Values of electron affinity, ionisation energy and band gap calculated for films with (010) faces

The table lists the electron affinity, ionisation energy and band gap of 14 films with (010) faces, calculated with HSE06@PBE in GPAW. Geometries come from a separate, earlier relaxation with r2SCAN.

```
crystal,crystal structure,film,electron affinity (eV),ionisation energy (eV),band gap (eV)
AlIn2Sb2As(010),Imm2,13.2 Å,3.861,4.817,0.96
Al2GaAs3(010),Imm2,6.1 Å,4.597,5.580,0.98
In3AsP2(010),Imm2,6.3 Å,4.353,5.394,1.04
Al2InSb3(010),Imm2,13.5 Å,3.813,5.002,1.19
ZnSnAsP(010),Cc,8.1 Å,4.191,5.418,1.23
GaAlAs2(010),Cm,6.0 Å,4.193,5.801,1.61
Ga4InP5(010),Cm,7.8 Å,3.811,5.752,1.94
Cd3SeS2(010),Imm2,6.3 Å,3.919,6.266,2.35
MgCd2Te2Se(010),Cm,6.7 Å,3.473,6.044,2.57
CsGeBr2Cl(010),Cm,16.0 Å,2.994,6.039,3.05
HfSiO4(010),Cmmm,9.8 Å,4.960,8.022,3.06
AlGaS3(010),Cc,6.4 Å,3.407,6.692,3.29
PbSO3(010),P2_1/m,10.8 Å,2.715,6.880,4.16
BaCl2(010),Pnma,4.7 Å,1.711,8.799,7.09
```

Crystals with a higher ionisation energy tend to have a larger band gap as well. Compared with Al2InSb3(010), Al2GaAs3(010) has a higher ionisation energy (5.580 eV against 5.002 eV) but a smaller band gap (0.98 eV against 1.19 eV), contrary to the trend. Among these crystals, the band gap is largest for BaCl2(010) (7.09 eV) and smallest for AlIn2Sb2As(010) (0.96 eV).